### Table of formation energy, band gap and mean nearest-neighbour distance for crystals that contain silicon

This table covers 10 crystals that contain silicon. For each it gives formation energy, band gap and mean nearest-neighbour distance, as calculated with vdW-DF2 using SIESTA.

```
crystal        structure  formation energy (eV/atom)  band gap (eV)  mean nearest-neighbour distance (Å)
Mg2Si       antifluorite                       -0.17            0.2                                2.790
Zr2HfTiSi4            Pm                       -0.56            0.0                                2.621
Ti4ZnSiC2          P-6m2                       -0.67            0.0                                2.323
HfIn2SiO7             Cm                       -2.51            2.1                                1.873
Si3N4             P6_3/m                       -1.17            4.3                                1.768
In2Si2O7            C2/m                       -2.28            2.1                                1.758
SnSiO4            C222_1                       -1.99            2.2                                1.732
Si2GeSnO8             C2                       -2.04            2.6                                1.710
SiGeO4            C222_1                       -2.09            3.5                                1.689
Si2GeO6               C2                       -2.33            4.0                                1.673
```

Crystals with a higher formation energy mostly have a larger mean nearest-neighbour distance too. Compare Si2GeSnO8 and HfIn2SiO7. The formation energy is higher for Si2GeSnO8 (-2.04 eV/atom) than for HfIn2SiO7 (-2.51 eV/atom). The mean nearest-neighbour distance is smaller for Si2GeSnO8 (1.710 Å) than for HfIn2SiO7 (1.873 Å). The formation energy is highest for Mg2Si (-0.17 eV/atom) and lowest for HfIn2SiO7 (-2.51 eV/atom). Crystals that contain oxygen, 6 of them, have a mean formation energy of -2.21 eV/atom. The remaining ones have a mean of -0.64 eV/atom.